**Work function and density of states near the Fermi level of films that contain tantalum**

Here are calculated work function and density of states near the Fermi level for 12 films that contain tantalum. The calculations were done with PBE in VASP 6.6.1. Structure relaxation was done earlier with PBEsol, and I kept those structures here.

```
crystal          crystal structure                     film  work function (eV)  DOS within 0.2 eV of the Fermi level (states/eV per atom)
TaNbC(11-20)                  P3m1                    7.8 Å               3.497                                                      0.631
TiTaC2(110)                 P4/mmm                    6.6 Å               3.617                                                      0.255
TiTaRu2Ge2(001)                  –  12 Å, Ta at the surface               3.634                                                      0.601
TaNb(100)                     Cmmm                    6.5 Å               3.714                                                      1.434
Ta2C(10-10)                      –   8 Å, Ta at the surface               3.715                                                      0.818
TiTa2(0001)                  P-3m1                    5.7 Å               3.807                                                      1.360
Ta2NbC3(001)                  Immm                    9.4 Å               3.999                                                      0.405
HfTa2Si6(001)                 C222                   13.3 Å               4.147                                                      0.447
TaSi2(0001)                 P6_422                    8.7 Å               4.163                                                      0.736
Ta2AsP(11-20)                P-6m2                   10.0 Å               4.190                                                      0.549
TaWSi4(100)                   C2/m                   16.0 Å               4.264                                                      0.418
TiTaAl4(010)                  Amm2                    5.8 Å               4.303                                                      0.622
```

The highest density of states near the Fermi level in the table belongs to TaNb(100) (1.434 states/eV per atom), the lowest to TiTaC2(110) (0.255 states/eV per atom). Between density of states near the Fermi level and work function there is no clear pattern in this table. For TaNbC(11-20) the density of states near the Fermi level is 0.631 states/eV per atom and for TiTaAl4(010) it is 0.622 states/eV per atom, nearly the same, while the work function is 3.497 eV for TaNbC(11-20) and 4.303 eV for TiTaAl4(010).